## A computational survey of density of states near the Fermi level and formation energy in crystals of space group Pmc2_1

Using PBE within SIESTA, we calculated the density of states near the Fermi level and formation energy of 11 crystals of space group Pmc2_1. The results are collected in the table.

```
crystal	DOS within 0.2 eV of the Fermi level (states/eV per atom)	formation energy (eV/atom)
CoAuSi2	0.33	-0.1952
PdIrGe2	0.21	-0.3656
Pt2SiSn	0.27	-0.4694
TiPtSi2	0.44	-0.5062
Pt2SiGe	0.25	-0.5104
TiIrSi2	0.62	-0.5274
Ti2GaSi	0.68	-0.5873
CoPtSi2	0.26	-0.6065
ZrTaSi2	0.43	-0.6654
ScNbSi2	0.26	-0.7433
HfTiSi2	0.28	-0.7799
```

Among the crystals considered, CoAuSi2 has the highest formation energy (−0.1952 eV/atom), while HfTiSi2 has the lowest (−0.7799 eV/atom). Within this table, no clear relation between the formation energy and the density of states near the Fermi level is apparent. TiPtSi2 and Pt2SiGe are almost identical in formation energy, with −0.5062 eV/atom and −0.5104 eV/atom, but differ markedly in density of states near the Fermi level: 0.44 states/eV per atom against 0.25 states/eV per atom.